The table below lists the band gap and volume per atom of 11 crystals of two elements, calculated with r2SCAN0 in VASP 6.6.1. No calculation was needed for the mean atomic mass, which followed from the formula.

| crystal | structure | mean atomic mass (u) | band gap (eV) | volume per atom (Å³) |
|---|---|---|---|---|
| BeO | zinc blende | 12.51 | 10.03 | 6.7 |
| AlN | zinc blende | 20.49 | 5.71 | 10.3 |
| BeS | zinc blende | 20.54 | 5.03 | 14.3 |
| ScN | zinc blende | 29.48 | 4.63 | 14.4 |
| Mg2Ge | antifluorite | 40.41 | 1.26 | 21.2 |
| Cu2O | Pn-3m | 47.70 | 2.98 | 12.9 |
| Cu2Se | Pn-3m | 68.69 | 3.84 | 23.5 |
| GaAs | wurtzite | 72.32 | 2.39 | 22.3 |
| InP | zinc blende | 72.90 | 2.45 | 25.3 |
| CdSe | wurtzite | 95.69 | 2.55 | 28.5 |
| PbS | rock salt | 119.63 | 1.64 | 26.4 |

The volume per atom ranged from 6.7 Å³ for BeO to 28.5 Å³ for CdSe. As a rule, where the mean atomic mass was higher, the volume per atom was larger too. Cu2O and ScN went against this trend. Cu2O had the higher mean atomic mass of the two (47.70 u against 29.48 u), yet its volume per atom was smaller: 12.9 Å³ against 14.4 Å³.